## Worked example: longitudinal speed of sound, elastic constant C12, maximum zone-centre phonon frequency without LO shift and elastic constant C33 for crystals that contain mercury

We consider 12 crystals that contain mercury. For each of them, longitudinal speed of sound, elastic constant C12, maximum zone-centre phonon frequency without LO shift and elastic constant C33 were calculated with MACE-MPA-0, using MACE 0.3.16.

```
crystal	structure	longitudinal speed of sound (km/s)	C12 (GPa)	max. phonon at Γ, no LO shift (cm⁻¹)	C33 (GPa)
Mg2Zn2HgO5	R3m	5.126	78	586	200
HfHgCO	P3m1	3.957	101	508	174
ZrHgB2O6	R-3	5.072	104	1142	120
Y4CdAgHg2	R-3m	3.489	44	121	110
Mg4HgSe2S3	R3m	4.426	39	360	79
GdTlHg	P6_3/mmc	2.527	47	115	69
ZnHgTeS	P-4m2	3.115	21	248	68
MgHgTeSe	P3m1	3.232	33	263	66
Ca2CdHgS4	P3m1	3.673	35	298	58
MgHgPb2As4	I-4	2.952	38	284	57
CaCdHg6S8	P-42m	3.223	42	276	56
CaLi4HgSn2	R-3m	3.228	13	318	52
```

For Mg2Zn2HgO5 the longitudinal speed of sound is 5.126 km/s, the highest value in the table. For GdTlHg it is 2.527 km/s, the lowest value. The longitudinal speed of sound and the maximum zone-centre phonon frequency without LO shift go roughly hand in hand here. A higher longitudinal speed of sound generally comes with a higher maximum zone-centre phonon frequency without LO shift.

An example against the trend is Y4CdAgHg2 compared with MgHgPb2As4. With 3.489 km/s against 2.952 km/s, Y4CdAgHg2 has the higher longitudinal speed of sound. Its maximum zone-centre phonon frequency without LO shift, however, is lower: 121 cm⁻¹ against 284 cm⁻¹. Two crystals can match in the longitudinal speed of sound and still differ in the maximum zone-centre phonon frequency without LO shift. For Mg2Zn2HgO5 and ZrHgB2O6 the longitudinal speeds of sound are 5.126 km/s and 5.072 km/s. The maximum zone-centre phonon frequencies without LO shift are 586 cm⁻¹ and 1142 cm⁻¹. Of the crystals in the table, 3 contain oxygen. Their average longitudinal speed of sound is 4.718 km/s. For the remaining crystals the average is 3.318 km/s.